We calculated the mean nearest-neighbour distance, lattice parameter c and density of 6 crystals of space group P4/mmm that contain selenium with PBE+rVV10L in VASP 6.6.1 and give the results in the table.

```
crystal	mean nearest-neighbour distance (Å)	c (Å)	density (g/cm³)
HfSnSe4	2.832	6.9664	6.85
ZrHfSe4	2.831	6.5541	6.91
HfMoSe4	2.751	6.4130	7.49
HfVSe4	2.743	6.3628	6.97
Ca2TeSe	3.079	6.1583	4.08
NaSc2AgTe2Se2	2.854	5.8716	5.50
```

Sorting by mean nearest-neighbour distance roughly sorts by density as well, but in the opposite direction. This does not hold for HfMoSe4 against HfVSe4. With 2.751 Å its mean nearest-neighbour distance is larger than the 2.743 Å of HfVSe4, but its density is higher: 7.49 g/cm³ compared with 6.97 g/cm³. The mean nearest-neighbour distance ranges from 2.743 Å for HfVSe4 up to 3.079 Å for Ca2TeSe.